Below are 9 films that contain arsenic with their mean nearest-neighbour distance and band gap. Each value was calculated in VASP 6.6.1 with PBEsol.

| crystal | crystal structure | film | mean nearest-neighbour distance (Å) | band gap (eV) |
|---|---|---|---|---|
| YCuAs2(100) | P4/nmm | 3.9 Å | 2.5465 | 0.000 |
| GaInAs2(11-20) | P3m1 | 8.3 Å | 2.4831 | 1.226 |
| AlGaAsP(11-20) | P3m1 | 5.9 Å | 2.3693 | 0.930 |
| Al4InAs3P2(11-20) | R3m | 4.0 Å | 2.3676 | 1.910 |
| MnAs(100) | Pnma | 8.1 Å | 2.4064 | 0.000 |
| BaRh2As2(101) | I4/mmm | 11.5 Å | 2.5682 | 0.000 |
| In2WMoAs2(100) | C2/m | 18.7 Å | 2.6513 | 0.000 |
| Ga3Sb2As(100) | I-4m2 | 6.3 Å | 2.5549 | 0.000 |
| AlGaSbAs(11-20) | P3m1 | 6.3 Å | 2.4992 | 0.448 |

The largest mean nearest-neighbour distance belongs to In2WMoAs2(100) (2.6513 Å). The smallest mean nearest-neighbour distance belongs to Al4InAs3P2(11-20) (2.3676 Å). As a rule of thumb, a larger mean nearest-neighbour distance comes with a smaller band gap in this table. Some crystals do not follow it.

Compare AlGaSbAs(11-20) and MnAs(100). AlGaSbAs(11-20) has the larger mean nearest-neighbour distance, 2.4992 Å against 2.4064 Å. But its band gap is larger, 0.448 eV against 0.000 eV. A similar mean nearest-neighbour distance does not mean a similar band gap. AlGaAsP(11-20) and Al4InAs3P2(11-20) have 2.3693 Å and 2.3676 Å, but 0.930 eV and 1.910 eV.